### A table of crystals of four elements with their minimum direct gaps

We start from a table of 11 crystals of four elements. The columns give the minimum direct gaps, which were obtained from HSE06@PBE calculations run in GPAW. Keep in mind that the geometries come from an earlier relaxation with PBE. Note the difference in kind here: the mean atomic mass comes from the formula alone, not from the calculations.

```
crystal	structure	minimum direct gap (eV)	mean atomic mass (u)
NaSnIBr2	P4/mmm	0.6	86
Zn6SnTe6Se	Cm	1.0	97
Ca2Mg4Bi3P	Cm	1.1	84
Li2SnPbI6	P4/m	1.5	110
Zn4TeSe2S	I-4	2.1	72
Si2Ge3PbN8	Pm	2.5	42
LuYSe2F2	R-3m	3.8	77
Na2TaNbO6	R-3	4.1	42
Ba2LaNbO6	Amm2	4.3	60
BaMgC2O6	R-3c	6.5	28
Cs2LiInF6	Fm-3m	7.4	50
```

Reading down the minimum direct gap column, Cs2LiInF6 has the largest value at 7.4 eV, and NaSnIBr2 has the smallest at 0.6 eV. Now compare mean atomic mass with minimum direct gap. On the whole, the crystals with a higher mean atomic mass are the ones whose minimum direct gap is smaller. An exception appears with Ba2LaNbO6 and Si2Ge3PbN8. Although Ba2LaNbO6 has the higher mean atomic mass (60 u against 42 u), its minimum direct gap of 4.3 eV is larger than the 2.5 eV of Si2Ge3PbN8. If we pick out the 3 crystals that contain tin, their mean minimum direct gap is 1.0 eV, compared with 4.0 eV for the remaining ones.